Computed values of density of states near the Fermi level, maximum atomic spin moment and degree of spin polarisation near the Fermi level for crystals of two elements

The table lists the density of states near the Fermi level, maximum atomic spin moment and degree of spin polarisation near the Fermi level of 10 crystals of two elements, calculated with PBEsol in PySCF 2.15.1. The column of mean atomic mass depends only on the formula of each crystal, not on the calculations.

| crystal | structure | DOS within 0.2 eV of the Fermi level (states/eV per atom) | max. spin moment of an atom (μB) | mean atomic mass (u) | degree of spin polarisation (%) |
|---|---|---|---|---|---|
| PrB6 | Pm-3m | 1.665 | 2.50 | 29.40 | 96.3 |
| SmH2 | fluorite | 1.414 | 6.01 | 50.79 | 96.6 |
| TbH2 | fluorite | 1.451 | 6.92 | 53.65 | 65.1 |
| CoNi | Fd-3m | 1.056 | 1.66 | 58.81 | 73.7 |
| Fe3Ge | Cu3Au type | 0.709 | 2.21 | 60.04 | 51.2 |
| TmAl3 | Cu3Au type | 3.831 | 1.37 | 62.47 | 92.0 |
| GdFe2 | cubic Laves | 1.148 | 7.57 | 89.65 | 26.1 |
| GdS | zinc blende | 0.639 | 7.39 | 94.66 | 12.7 |
| VSn2 | P6_422 | 0.637 | 0.81 | 96.12 | 26.3 |
| MnW | Cmmm | 0.799 | 1.63 | 119.39 | 38.6 |

SmH2 has the highest degree of spin polarisation near the Fermi level in the table, 96.6 %. The lowest value, 12.7 %, belongs to GdS. The degree of spin polarisation near the Fermi level tends to fall as the mean atomic mass rises across the table. Contrary to this tendency, the degree of spin polarisation near the Fermi level of TmAl3 (92.0 %) is higher than that of TbH2 (65.1 %), even though the mean atomic mass of TmAl3 (62.47 u) is higher than that of TbH2 (53.65 u).